## Results for crystals that contain indium: maximum zone-centre phonon frequency without LO shift, minimum optical phonon frequency and effective hole mass

Below are maximum zone-centre phonon frequency without LO shift, minimum optical phonon frequency and effective hole mass for 7 crystals that contain indium. All numbers come from our own PBE calculations in VASP.

| crystal | structure | max. phonon at Γ, no LO shift (cm⁻¹) | min. optical phonon at Γ (cm⁻¹) | hole mass (mₑ) |
|---|---|---|---|---|
| In3BrCl2 | P-6m2 | 152 | 19 | 0.313 |
| NaInTe2 | I4/mcm | 180 | 37 | 0.507 |
| AlGa2In3P6 | P31m | 398 | 65 | 0.222 |
| YIn4N5 | I4/m | 515 | 127 | 0.583 |
| Sc2GaInO6 | P-6m2 | 674 | -120 | 1.276 |
| Sc2Al3In3N8 | Cmm2 | 675 | 97 | 0.820 |
| InB3N4 | P-43m | 978 | 269 | 0.972 |

For the effective hole mass, Sc2GaInO6 leads the table with 1.276 mₑ, and AlGa2In3P6 comes last with 0.222 mₑ. The table shows the maximum zone-centre phonon frequency without LO shift mostly following the effective hole mass: larger effective hole mass, higher maximum zone-centre phonon frequency without LO shift. In3BrCl2 and AlGa2In3P6 do not fit the tendency. With the larger effective hole mass (0.313 mₑ against 0.222 mₑ), In3BrCl2 still has the lower maximum zone-centre phonon frequency without LO shift (152 cm⁻¹ against 398 cm⁻¹).

The table lists imaginary frequencies as negative numbers. Where one appears, the structure is not stable in this form.